Crystals that contain antimony, with lattice thermal conductivity at 300 K and maximum zone-centre phonon frequency without LO shift

Here are 17 crystals that contain antimony. The lattice thermal conductivity at 300 K and maximum zone-centre phonon frequency without LO shift in each row come from r2SCAN calculations run in the unnamed code.

```
crystal,structure,lattice thermal conductivity at 300 K (W/(m K)),"max. phonon at Γ, no LO shift (cm⁻¹)"
Ga5Sb3As2,Imm2,20.55,253
In4SbAs2P,R3m,12.87,309
Ga5SbAs4,Imm2,23.99,264
AlGaInSb3,P3m1,16.55,318
Al2Ga4Sb3P3,P3m1,17.96,429
GaIn3Sb4,Pmm2,11.67,202
GaIn2Sb3,I-4m2,11.84,204
Ga2In5Sb7,R3m,10.00,210
Al2In3Sb5,R3m,13.04,318
Al5Sb2As3,Imm2,37.77,357
Al3Sb2P,Imm2,37.94,413
Al5InSb6,C222,22.80,334
Ga3In2Sb5,R3m,11.45,217
AlGa2InSb4,P3m1,15.97,321
AlIn2SbP2,P3m1,34.47,424
Al4SbAs2P,R3m,40.34,439
Ga4SbAs2P,R3m,23.98,360
```

Crystals with a higher lattice thermal conductivity at 300 K mostly have a higher maximum zone-centre phonon frequency without LO shift too. Compare Ga5SbAs4 and Al2Ga4Sb3P3. The lattice thermal conductivity at 300 K of Ga5SbAs4 is higher, 23.99 W/(m K) against 17.96 W/(m K), but its maximum zone-centre phonon frequency without LO shift is lower: 264 cm⁻¹ against 429 cm⁻¹. Down one group of the periodic table: Al4SbAs2P 439 cm⁻¹, Ga4SbAs2P 360 cm⁻¹, In4SbAs2P 309 cm⁻¹. The maximum zone-centre phonon frequency without LO shift goes down at each step. The maximum zone-centre phonon frequency without LO shift ranges from 202 cm⁻¹ for GaIn3Sb4 up to 439 cm⁻¹ for Al4SbAs2P. Ga5SbAs4 (lattice thermal conductivity at 300 K 23.99 W/(m K)) and Ga4SbAs2P (lattice thermal conductivity at 300 K 23.98 W/(m K)) are nearly level in lattice thermal conductivity at 300 K. In maximum zone-centre phonon frequency without LO shift they differ clearly, 264 cm⁻¹ against 360 cm⁻¹.